### Results for the band gap, volume per atom and formation energy of crystals of space group C2/m that contain antimony

The table lists the band gap, volume per atom and formation energy of 13 crystals of space group C2/m that contain antimony, calculated with PBEsol in GPAW. Values of the mean atomic mass were taken from the formula of each crystal rather than from the calculations.

| crystal | mean atomic mass (u) | band gap (eV) | volume per atom (Å³) | formation energy (eV/atom) |
|---|---|---|---|---|
| AlGaSbAs | 73.3 | 0.000 | 20.280 | -0.011 |
| Li3Al2Sb2 | 45.5 | 0.000 | 20.841 | -0.089 |
| Sb4Te3Se3 | 110.7 | 0.000 | 28.710 | -0.181 |
| Ga2Sb2Te3Se3 | 100.3 | 0.000 | 26.821 | -0.209 |
| TaSb2 | 141.5 | 0.000 | 22.037 | -0.212 |
| Na6ZnSb2 | 49.6 | 0.000 | 27.531 | -0.247 |
| In2BiSbSe4 | 109.5 | 0.000 | 26.607 | -0.333 |
| NbSb2 | 112.1 | 0.000 | 22.037 | -0.336 |
| In2BiSbS4 | 86.1 | 0.000 | 24.076 | -0.338 |
| NaSbS2 | 52.2 | 0.231 | 22.332 | -0.704 |
| MgSb2O6 | 40.4 | 1.467 | 12.371 | -1.656 |
| BaSbO3 | 61.4 | 0.623 | 15.079 | -2.100 |
| Sr2BiSbO6 | 60.2 | 2.034 | 14.664 | -2.114 |

Among these crystals, the volume per atom was largest for Sb4Te3Se3, with 28.710 Å³, and smallest for MgSb2O6, with 12.371 Å³. The volume per atom tended to fall as the band gap rose.

The tendency did not hold for NaSbS2 compared with AlGaSbAs: with a larger band gap (0.231 eV against 0.000 eV), NaSbS2 had a larger volume per atom, 22.332 Å³ against 20.280 Å³. For the 3 crystals that contain oxygen, the mean volume per atom came to 14.038 Å³. For the remaining crystals it came to 24.127 Å³.